Below are 7 sheets that contain tellurium with their net spin moment per atom and work function, each calculated with PBE+D3(BJ) using GPAW 26.7.0.

```json
[
  {"crystal": "FeTe", "form": "3 layers", "net moment per atom (μB)": 1.0, "work function (eV)": 4.271},
  {"crystal": "Ce2TeI2", "form": "single layer", "net moment per atom (μB)": 0.4, "work function (eV)": 3.759},
  {"crystal": "CeTe3", "form": "single layer", "net moment per atom (μB)": 0.2, "work function (eV)": 4.581},
  {"crystal": "FeRuTeC", "form": "2 layers", "net moment per atom (μB)": 0.4, "work function (eV)": 4.153},
  {"crystal": "VTe2", "form": "parallel, Te over a deeper Te", "net moment per atom (μB)": 0.2, "work function (eV)": 4.574},
  {"crystal": "TaVTe4", "form": "single layer", "net moment per atom (μB)": 0.3, "work function (eV)": 4.472},
  {"crystal": "ZrHfVTe6", "form": "2 layers", "net moment per atom (μB)": 0.2, "work function (eV)": 4.882}
]
```

The work function spans from 3.759 eV for Ce2TeI2 to 4.882 eV for ZrHfVTe6. In general, crystals with a larger net spin moment per atom have a smaller work function, although the relation is only approximate.

Compare FeTe and Ce2TeI2. The net spin moment per atom is larger for FeTe (1.0 μB against 0.4 μB), but the work function of FeTe is larger (4.271 eV against 3.759 eV), contrary to the trend. Taking only the 3 crystals that contain vanadium, the mean work function is 4.643 eV. The remaining crystals average 4.191 eV.